Calculations with PBE, carried out in VASP 6.6.1, gave the density and formation energy of 9 crystals of space group P4/mmm shown in the table.

| crystal | density (g/cm³) | formation energy (eV/atom) |
|---|---|---|
| Cu3Pd | 9.57 | -0.1036 |
| Hf2NbPb3O9 | 9.54 | -2.3673 |
| TiSiPb2O6 | 8.48 | -2.0731 |
| CdHgS2 | 7.36 | -0.2169 |
| Sr2VPtO6 | 6.89 | -2.0662 |
| Ba2InPO6 | 6.22 | -2.0388 |
| Sr2TiSnO6 | 5.56 | -2.6637 |
| NaLiSc2Se4 | 4.26 | -1.4225 |
| SrCa2BiP | 4.15 | -0.9193 |

In this set of crystals, the density varied without any apparent dependence on the formation energy. Averaged over the 5 crystals that contain oxygen, the formation energy was -2.2418 eV/atom, whereas the average over the rest was -0.6656 eV/atom.